Using VASP 6.6.1 with PBE, the density of states near the Fermi level and distance to the site's neighbours were computed for 6 arsenic-doped crystals. The table below summarises the results.

| crystal | crystal structure | defect | DOS within 0.4 eV of the Fermi level (states/eV per atom) | mean distance to neighbours (Å) |
|---|---|---|---|---|
| Pd4Si3Ge | R3 | As-doped, cell of 32 atoms | 0.372 | 2.8673 |
| TiSi2 | Fddd | As-doped, +1% biaxial strain in the (001) plane, cell of 36 atoms | 0.350 | 2.7267 |
| NiSi2 | fluorite | As-doped, cell of 24 atoms | 0.293 | 2.4272 |
| TiAl3C3 | P6_3/mmc | As-doped, cell of 42 atoms | 0.242 | 2.4254 |
| Li2ZnSi3 | P3m1 | As-doped, cell of 24 atoms | 0.203 | 2.6982 |
| Si4Ge2SnC3 | R3m | As-doped, cell of 30 atoms | 0.189 | 2.3481 |

Of the crystals in the table, As-doped Pd4Si3Ge had the largest distance to the site's neighbours, at 2.8673 Å, and As-doped Si4Ge2SnC3 the smallest, at 2.3481 Å. On the whole, where the distance to the site's neighbours was larger, the density of states near the Fermi level was higher too. This tendency did not hold for As-doped Li2ZnSi3 and As-doped NiSi2. Although As-doped Li2ZnSi3 had the larger distance to the site's neighbours (2.6982 Å against 2.4272 Å), its density of states near the Fermi level of 0.203 states/eV per atom was lower than the 0.293 states/eV per atom of As-doped NiSi2.